## Calculated minimum direct gap and mean nearest-neighbour distance for crystals that contain antimony

With LDA in SIESTA 5.4.2, we calculate the minimum direct gap and mean nearest-neighbour distance of 15 crystals that contain antimony and list them below. We obtain the mean atomic mass from the formula alone, not from the calculations.

```
crystal       structure  minimum direct gap (eV)  mean atomic mass (u)  mean nearest-neighbour distance (Å)
InSbS3              R3m                     0.67                 66.55                                2.635
Al6SbAs5           P3m1                     0.85                 54.86                                2.464
Al4Sb2AsP          P3m1                     0.35                 57.17                                2.490
GaB2SbP2           P3m1                     0.59                 45.84                                2.109
Sb2S3              Pnma                     0.99                 67.94                                2.586
Al4SbAsP2         I-42m                     0.99                 45.82                                2.428
NaMgSb           P4/nmm                     1.14                 56.35                                2.944
GaBSbP             P3m1                     1.02                 58.32                                2.143
SnSb2O6              R3                     1.79                 50.91                                2.054
KSbO3               R-3                     2.85                 41.77                                2.121
AlGa2Sb3          I-4m2                     0.38                 88.62                                2.638
TiIrSb     half-Heusler                     1.75                120.62                                2.632
Ga3SbP2           I-4m2                     0.50                 65.48                                2.415
GeBiSbSe4           R3m                     0.42                102.75                                2.821
BSbO4          I4_1/amd                     1.15                 32.76                                1.576
```

The mean nearest-neighbour distance and the mean atomic mass mostly go up together in this table. NaMgSb and Sb2S3 break the tendency. The mean nearest-neighbour distance is larger for NaMgSb (2.944 Å, against 2.586 Å), while the mean atomic mass is lower for NaMgSb (56.35 u, against 67.94 u).